# Overview of band gap on the k-point mesh and net spin moment per atom in crystals of space group Cm

The band gap on the k-point mesh and net spin moment per atom shown here for 13 crystals of space group Cm come from r2SCAN calculations run in VASP 6.6.1. The crystal structures had been relaxed with PBE+U before these calculations. Gaps under 0.1 eV are given as zero. The column for mean atomic mass is derived from the formula alone.

\begin{tabular}{lrrr}
\hline
crystal & mean atomic mass (u) & gap on the k-point mesh (eV) & net moment per atom (μB) \\
\hline
V3AlAgO8 & 31.97 & 0.00 & 0.23 \\
Mn6NiSnO12 & 34.95 & 0.00 & 1.10 \\
Sr5V2SbO10 & 45.65 & 0.00 & 0.17 \\
Rb3Mn8O17 & 34.57 & 0.00 & 0.89 \\
NaMnSn3O8 & 43.23 & 0.00 & 0.31 \\
MnZn3InO6 & 41.99 & 0.10 & 0.00 \\
Na6Li2Ni5O10 & 26.32 & 0.20 & 0.09 \\
LiGa3Ni2O8 & 32.96 & 0.40 & 0.14 \\
Rb3Ti7VO17 & 32.66 & 0.64 & 0.07 \\
Ti2Nb6MnO21 & 34.80 & 0.90 & 0.10 \\
Ba3CaCo2O6 & 55.49 & 1.00 & 0.00 \\
VCo2AsO7 & 32.34 & 1.23 & 0.00 \\
Ti3FeAgO8 & 33.49 & 1.81 & 0.00 \\
\hline
\end{tabular}

In most cases, the crystals whose net spin moment per atom is larger have a smaller band gap on the k-point mesh. Not every pair follows this. For Ti2Nb6MnO21, the net spin moment per atom is larger than for MnZn3InO6 (0.10 μB against 0.00 μB), but the band gap on the k-point mesh is larger (0.90 eV against 0.10 eV). Net spin moment per atom averages 0.48 μB among the 5 crystals that contain manganese and 0.09 μB among the others.

It remains open from these calculations whether each crystal can be made. Several of them exist only on paper.